## Computed outward shift of the neighbours and maximum shift of a host atom of zinc vacancies in crystals that contain sulfur

We calculated the outward shift of the neighbours and maximum shift of a host atom of 12 zinc vacancies in crystals that contain sulfur with PET-OMat-S+D3(BJ), using UPET 0.3.1, and collected the results in the table below.

```
crystal     crystal structure                                                                   defect  mean outward shift of neighbours (Å)  max. shift of a host atom (Å)
ZnS               zinc blende                                             Zn vacancy, cell of 31 atoms                                 -0.10                           0.10
Zn3CdHgS5                 R3m                               Zn vacancy (site 2 of 3), cell of 29 atoms                                 -0.03                           0.12
Zn3Se2S                  P3m1                      Zn vacancy (next to 1 S and 3 Se), cell of 23 atoms                                 -0.13                           0.13
Mg3ZnS4                 Pm-3m                                             Zn vacancy, cell of 31 atoms                                  0.14                           0.14
MgZn5Se3S3               P3m1                               Zn vacancy (site 4 of 5), cell of 35 atoms                                 -0.16                           0.18
MgZn2CdS4                P3m1                               Zn vacancy (site 1 of 2), cell of 31 atoms                                 -0.01                           0.21
Zn5SeS4                   I-4                      Zn vacancy (next to 3 S and 1 Se), cell of 29 atoms                                 -0.13                           0.22
Zn3CdS4                  P3m1                               Zn vacancy (site 2 of 3), cell of 31 atoms                                 -0.08                           0.23
Zn6Te5S                 P-4m2                               Zn vacancy (site 2 of 3), cell of 23 atoms                                 -0.22                           0.23
Zn6TeSeS4                P3m1                               Zn vacancy (site 3 of 6), cell of 35 atoms                                 -0.09                           0.26
ZnHgS2                     Cm  Zn vacancy, +0.5% biaxial strain in the (10-10) plane, cell of 31 atoms                                 -0.07                           0.26
Zn5CdS6                  P3m1                               Zn vacancy (site 2 of 5), cell of 35 atoms                                 -0.11                           0.30
```

The maximum shift of a host atom and the outward shift of the neighbours did not follow each other in any evident way. The largest maximum shift of a host atom in the table was found for the Zn vacancy in Zn5CdS6, at 0.30 Å, and the smallest for the Zn vacancy in ZnS, at 0.10 Å.